Crystals that contain gallium: mean nearest-neighbour distance, minimum direct gap and density

The following table gives mean nearest-neighbour distance, minimum direct gap and density for 10 crystals that contain gallium. These are calculated values, obtained with Quantum ESPRESSO 7.5 at the AM05 level. Mean atomic mass is included for reference. It is set by the formula and is not a calculated quantity.

| crystal | structure | mean nearest-neighbour distance (Å) | mean atomic mass (u) | minimum direct gap (eV) | density (g/cm³) |
|---|---|---|---|---|---|
| GaN | rock salt | 2.1102 | 42 | 2.764 | 7.4 |
| GaAlN2 | R3m | 1.9078 | 31 | 2.628 | 4.7 |
| Al2GaP3 | Imm2 | 2.3674 | 36 | 1.846 | 2.9 |
| GaAlAs2 | P3m1 | 2.4565 | 62 | 0.908 | 4.5 |
| Ga4As3P | P-4m2 | 2.4224 | 67 | 0.738 | 5.0 |
| AlGaIn2AsP3 | Amm2 | 2.4356 | 62 | 0.704 | 4.4 |
| GaAlSb2 | P-4m2 | 2.6572 | 85 | 0.498 | 4.9 |
| GaInN2 | P3m1 | 1.9967 | 53 | 0.345 | 6.6 |
| Ga4SbAsP2 | P-42m | 2.4308 | 67 | 0.291 | 4.9 |
| GaAlSb2 | R3m | 2.6569 | 85 | 0.291 | 4.9 |

On the whole, crystals with a larger minimum direct gap have a lower mean atomic mass. This does not hold for every pair. Ga4As3P has the larger minimum direct gap (0.738 eV against 0.345 eV for GaInN2), yet its mean atomic mass is higher: 67 u against 53 u. The 3 crystals that contain nitrogen have a mean minimum direct gap of 1.912 eV, against 0.754 eV for the remainder.